**Minimum direct gap and density of crystals that contain cadmium**

The table lists the minimum direct gap and density of 9 crystals that contain cadmium, as calculated with PBEsol in VASP. The mean atomic mass is not a calculated result but follows from the formula.

```
crystal	minimum direct gap (eV)	mean atomic mass (u)	density (g/cm³)
Mg3Zn3Cd2Te8 (Cmm2)	1.395	95	5.0
Cs2CdPbBr6 (P4/mmm)	1.852	106	4.8
Zn3Cd3Te5Se (Cm)	0.309	104	5.8
MgCdGe2O4 (P4mm)	1.145	43	4.8
Zn3Cd5Se7S (R3m)	0.529	84	5.5
MgCd2SnS4 (P3m1)	1.341	62	4.0
Be2Cd3Se4S (I-4m2)	0.957	70	5.2
MgZnCd2S4 (P222_1)	1.733	55	4.1
Zn6Cd2Se3S5 (P3m1)	0.767	63	4.8
```

Among the listed crystals, the minimum direct gap is largest for Cs2CdPbBr6, at 1.852 eV, and smallest for Zn3Cd3Te5Se, at 0.309 eV. A tendency can be seen for the density to be lower in crystals whose minimum direct gap is larger. This does not hold for every pair. Cs2CdPbBr6 has a larger minimum direct gap than MgCd2SnS4 (1.852 eV against 1.341 eV), but a higher density (4.8 g/cm³ against 4.0 g/cm³). A mean minimum direct gap of 0.640 eV is found for the 4 crystals that contain selenium, compared with 1.493 eV for the rest.